Calculated mean nearest-neighbour distance and band gap of crystals of space group I4_1md

In the following table, 8 crystals of space group I4_1md are compared by their mean nearest-neighbour distance and band gap, each value calculated with r2SCAN in VASP.

\begin{tabular}{lrr}
\hline
crystal & mean nearest-neighbour distance (Å) & band gap (eV) \\
\hline
HfTiO4 & 1.9726 & 2.728 \\
Sr2S3 & 2.6210 & 1.647 \\
MoPbO4 & 1.9545 & 1.323 \\
TaRhO4 & 1.9709 & 1.286 \\
RuWO4 & 1.9333 & 0.196 \\
TaAs & 2.6119 & 0.000 \\
IrWO4 & 1.9620 & 0.000 \\
NbP & 2.5466 & 0.000 \\
\hline
\end{tabular}

Here, band gap and mean nearest-neighbour distance vary without any clear connection between them. The mean nearest-neighbour distance spans from 1.9333 Å for RuWO4 up to 2.6210 Å for Sr2S3.